Listed below are the calculated density, Fermi velocity and volume per atom of 7 crystals that contain nickel. The calculations were done with rSCAN in VASP. The mean atomic mass in the table is not a result of the calculations. It follows directly from the chemical formula.

| crystal | structure | density (g/cm³) | mean atomic mass (u) | mean Fermi velocity (×10⁵ m/s) | volume per atom (Å³) |
|---|---|---|---|---|---|
| NiCu | P4/mmm | 9.34 | 61 | 3.296 | 10.866 |
| NiRu | P4/mmm | 11.01 | 80 | 4.099 | 12.043 |
| Al2CoNi | P4/mmm | 6.18 | 43 | 4.114 | 11.535 |
| NiCu | WC type | 9.34 | 61 | 4.171 | 10.865 |
| NiTe | NiAs type | 8.49 | 93 | 4.905 | 18.223 |
| NiCu3 | Cmmm | 9.28 | 62 | 4.945 | 11.155 |
| NiSi2 | fluorite | 4.89 | 38 | 6.787 | 12.991 |

Looking down the table, one sees that the density mostly runs opposite to the Fermi velocity: crystals with a higher Fermi velocity usually have a lower density. The trend does not hold for NiCu3 and Al2CoNi. Although NiCu3 has the higher Fermi velocity of the two (4.945 ×10⁵ m/s against 4.114 ×10⁵ m/s), its density is higher than that of Al2CoNi (9.28 g/cm³ against 6.18 g/cm³). At the two ends of the range in density are NiRu, with 11.01 g/cm³, and NiSi2, with 4.89 g/cm³.